**Calculated mean nearest-neighbour distance and Fermi velocity of crystals with the half-Heusler structure**

The following table summarises the mean nearest-neighbour distance and Fermi velocity of 10 crystals with the half-Heusler structure, each calculated with LAK as implemented in VASP.

| crystal | mean nearest-neighbour distance (Å) | mean Fermi velocity (×10⁵ m/s) |
|---|---|---|
| MgPtSb | 2.75 | 8.414 |
| MgPdSb | 2.77 | 8.218 |
| ZnAuAs | 2.71 | 7.764 |
| MgNiSb | 2.64 | 6.749 |
| TiCuMo | 2.64 | 3.149 |
| MgAuN | 2.43 | 2.908 |
| TiNiSb | 2.59 | 2.809 |
| AlCoPt | 2.53 | 2.481 |
| TiMoSi | 2.61 | 2.060 |
| VNiSi | 2.38 | 1.626 |

In most cases, a larger mean nearest-neighbour distance goes together with a higher Fermi velocity. TiMoSi is an exception to this trend: its mean nearest-neighbour distance is larger than that of MgAuN (2.61 Å against 2.43 Å), yet its Fermi velocity is lower (2.060 ×10⁵ m/s against 2.908 ×10⁵ m/s). The mean nearest-neighbour distance ranges from 2.38 Å for VNiSi to 2.77 Å for MgPdSb. The series MgNiSb 2.64 Å, MgPdSb 2.77 Å, MgPtSb 2.75 Å differs in a single element, taken from successive rows of one group, yet the mean nearest-neighbour distance shows no steady trend along it.